# Work function and density of states near the Fermi level of films that contain hafnium

Here we list work function and density of states near the Fermi level for 13 films that contain hafnium. The calculations used PBE and were run in GPAW.

```
crystal          crystal structure                     film  work function (eV)  DOS within 0.2 eV of the Fermi level (states/eV per atom)
Hf6C5(110)                    C2/m                   14.1 Å                2.91                                                      0.369
HfTi2CN2(010)                 Immm                    8.9 Å                3.04                                                      0.320
HfTiCN(110)                 P4/mmm                    6.7 Å                3.05                                                      0.314
SrHfZn2(110)                P4/mmm                    7.4 Å                3.14                                                      0.858
HfMoC(11-20)                  P3m1                    6.3 Å                3.35                                                      0.726
HfTi2(100)                    C2/m                   10.6 Å                3.44                                                      1.390
Hf2TiC3(10-10)               P-3m1                   11.2 Å                3.58                                                      0.463
HfWO4(100)                   I-4m2                    4.0 Å                3.81                                                      0.537
Zr2Hf3Ni5(001)                   –  10 Å, Zr at the surface                3.93                                                      0.822
Sc2Hf3Cd3(0001)                  –  10 Å, Cd at the surface                3.95                                                      0.982
HfGa2Co3(110)                    –  12 Å, Hf at the surface                4.10                                                      0.630
Hf3As2S3(10-10)              P-62m                   18.6 Å                4.40                                                      0.141
HfTaAlC3(001)                    –  10 Å, Al at the surface                5.11                                                      0.534
```

In this table, the density of states near the Fermi level says little about the work function.